A comparison of films with (10-10) faces by ionisation energy and minimum direct gap

My calculations with HSE06 in VASP gave the ionisation energy and minimum direct gap of the 16 films with (10-10) faces shown in the table. The crystal structures used here had already been relaxed with PBE.

```
crystal	crystal structure	film	ionisation energy (eV)	minimum direct gap (eV)
Li3Bi(10-10)	P6_3/mmc	8.3 Å	3.8	0.38
Sc4Al3Ga2N9(10-10)	–	8 Å, Ga at the surface	5.8	0.97
Lu2Sc4Al3N9(10-10)	–	8 Å, Lu at the surface	3.9	1.27
InN(10-10)	wurtzite	6.2 Å	5.8	1.34
InAs(10-10)	wurtzite	7.5 Å	5.3	1.38
PbSnS2(10-10)	R-3m	7.3 Å	5.4	1.42
CdTe(10-10)	wurtzite	16.2 Å	5.8	1.83
InSb(10-10)	wurtzite	4.0 Å	5.2	1.92
CdSe(10-10)	–	8 Å, Se at the surface	6.3	2.19
Si(10-10)	R-3	6.1 Å, H-capped	5.5	2.25
Mg2TeSe(10-10)	–	7 Å, Se at the surface	6.1	2.32
Al6As5P(10-10)	P31m	18.1 Å	5.8	2.35
ZnO(10-10)	wurtzite	11.4 Å	6.9	2.45
MgTe(10-10)	–	7 Å, Te at the surface	6.1	2.60
AlN(10-10)	wurtzite	8.1 Å	6.4	3.78
MgO(10-10)	P6_3/mmc	9.1 Å	6.4	4.45
```

I found the largest minimum direct gap for MgO(10-10), at 4.45 eV, while the smallest belongs to Li3Bi(10-10), at 0.38 eV. Crystals with a larger minimum direct gap mostly have a higher ionisation energy as well, though this is a tendency and not a strict rule. For InSb(10-10) and Sc4Al3Ga2N9(10-10), the relation is reversed. The minimum direct gap of InSb(10-10) is larger (1.92 eV against 0.97 eV), but its ionisation energy is lower (5.2 eV against 5.8 eV). Averaged over the 3 crystals that contain magnesium, the minimum direct gap is 3.12 eV. For the remaining crystals the average is 1.81 eV.